**Computed values for crystals of three elements: density and volume per atom**

For 13 crystals of three elements, the density and volume per atom were calculated with PBE using VASP, and the results are collected in the following table. The mean atomic mass needs no calculation, since it is determined by the formula of each crystal.

| crystal | structure | density (g/cm³) | mean atomic mass (u) | volume per atom (Å³) |
|---|---|---|---|---|
| MgCd3Se4 | I-42m | 4.8 | 84.7 | 29.1 |
| LiAl4O | P4/mmm | 1.2 | 21.8 | 29.5 |
| Sr2MgAl3 | P6/mmm | 2.5 | 46.7 | 30.6 |
| Al3BP2 | P1 | 2.5 | 25.6 | 16.9 |
| CePt3B | P4mm | 14.8 | 147.2 | 16.5 |
| NaHF2 | R-3m | 2.1 | 15.5 | 12.3 |
| Sn2Te3Se | P-6m2 | 6.7 | 116.5 | 29.0 |
| HfBiBr2 | P4/mmm | 8.6 | 136.8 | 26.3 |
| Mg3CdS2 | P6_3/mmc | 3.4 | 41.6 | 20.4 |
| Hf3RuGe | Pm-3m | 10.2 | 141.8 | 23.0 |
| Lu2MnBr | P-6m2 | 8.4 | 121.2 | 23.9 |
| HfTeSe5 | P4/mmm | 6.9 | 100.1 | 24.2 |
| KZrCl3 | cubic perovskite | 2.9 | 47.3 | 26.9 |

The largest volume per atom in the table belongs to Sr2MgAl3 (30.6 Å³), while NaHF2 has the smallest (12.3 Å³). Knowing the density of a crystal in this table does not allow a reliable guess at its volume per atom. The relation used here is simple: density equals mean atomic mass over volume per atom. A factor of 1.6605 converts the value from u per Å³ to g/cm³.